**Calculated mean nearest-neighbour distances of crystals of four elements**

For 15 crystals of four elements, the table gives the mean nearest-neighbour distances, as calculated with PBE+D3(BJ) in VASP 6.6.1. The mean atomic mass is not a calculated result. It follows from the formula.

| crystal | structure | mean nearest-neighbour distance (Å) | mean atomic mass (u) |
|---|---|---|---|
| InB7P2N6 | Cm | 1.56 | 21.0 |
| ZnAl2GeO6 | P-3m1 | 1.85 | 28.8 |
| ZnAl2SnO6 | P-3m1 | 1.90 | 33.4 |
| CdCu2SnS4 | C2 | 2.46 | 60.8 |
| NbMoBr2N2 | P-6m2 | 2.37 | 62.8 |
| NbW2MoS8 | Pmm2 | 2.41 | 67.8 |
| Rb2CdICl3 | Immm | 2.83 | 73.8 |
| W3SnSeS7 | P3m1 | 2.46 | 81.1 |
| NbVSn2Se8 | P2/m | 2.63 | 84.4 |
| Mo2Sn2Se7S | P3m1 | 2.62 | 84.5 |
| Pt4TeSe3S4 | P3m1 | 2.51 | 106.1 |
| NbW3Te4S4 | Pm | 2.56 | 106.9 |
| MnBi2Te2Se2 | R3m | 2.87 | 126.6 |
| TaPtTe2Se2 | P2/m | 2.62 | 131.5 |
| ZrHf2SnTe8 | P2/m | 2.89 | 132.3 |

- Mean nearest-neighbour distance and mean atomic mass mostly rise together: a larger mean nearest-neighbour distance usually means a higher mean atomic mass.
- Counterexample: Rb2CdICl3 and Pt4TeSe3S4. Mean nearest-neighbour distance: 2.83 Å and 2.51 Å. Mean atomic mass: 73.8 u and 106.1 u. So Rb2CdICl3 has the larger mean nearest-neighbour distance and yet the lower mean atomic mass.
- Mean nearest-neighbour distance: maximum 2.89 Å (ZrHf2SnTe8), minimum 1.56 Å (InB7P2N6).